**Computed band gaps for a set of crystals of space group P3m1**

We compute the band gaps of 9 crystals of space group P3m1 with LDA, using GPAW, and collect the results in the table below. A preceding relaxation with r2SCAN provides the crystal structures used here. We derive the mean atomic mass from each formula, independently of the calculations.

```
crystal     band gap (eV)  mean atomic mass (u)
HfSi2GeO8            4.13                    36
LaLuO3               3.96                    72
AlGa2AsP2            1.23                    51
MgCd2O3              0.21                    50
InAlSb2              0.18                    96
HfSi5Ge3C3           0.00                    48
Ni7Si2Ge2            0.00                    56
AlB3As2N2            0.00                    30
CuAuSn2              0.00                   124
```

For the 3 entries that contain oxygen, the average band gap comes to 2.77 eV, while the remaining entries average 0.23 eV. In this set, the mean atomic mass does not follow the band gap in any evident way.

Band gaps calculated with LDA are usually smaller than measured ones.